Calculated effective electron mass, mean nearest-neighbour distance, energy above the bulk and effective hole mass of sheets that contain gallium

All values below come from r2SCAN+D3(BJ) calculations in VASP and give the effective electron mass, mean nearest-neighbour distance, energy above the bulk and effective hole mass of 7 sheets that contain gallium.

| crystal | form | electron mass (mₑ) | mean nearest-neighbour distance (Å) | energy above the bulk (J/m²) | hole mass (mₑ) |
|---|---|---|---|---|---|
| Ga2TeSe | single layer | 0.170 | 2.4972 | 0.26 | 0.20 |
| GaInSe2 | 2 layers | 0.159 | 2.5554 | 0.26 | 3.54 |
| Ga2In2Se3S | 2 layers | 0.170 | 2.5086 | 0.27 | 3.03 |
| Ga2TeS | 2 layers | 0.206 | 2.4620 | 0.30 | 0.19 |
| GaInS3 | single layer | 0.410 | 2.3287 | 0.28 | 0.82 |
| GaIn3Te4 | 3 layers | 0.169 | 2.7266 | 0.25 | 1.24 |
| GaSb3Te2SeS3 | single layer | 0.371 | 2.6195 | 0.32 | 0.75 |

Crystals with a higher energy above the bulk tend to have a larger effective electron mass as well. Compare GaInSe2 with GaIn3Te4: the energy above the bulk of GaInSe2 is higher at 0.26 J/m² (against 0.25 J/m²), but its effective electron mass of 0.159 mₑ is smaller than the 0.169 mₑ of GaIn3Te4. Of all entries, GaIn3Te4 shows the lowest energy above the bulk, 0.25 J/m², and GaSb3Te2SeS3 the highest energy above the bulk, 0.32 J/m². Of the crystals listed, 4 contain sulfur. Their mean energy above the bulk is 0.29 J/m², that of the others 0.26 J/m².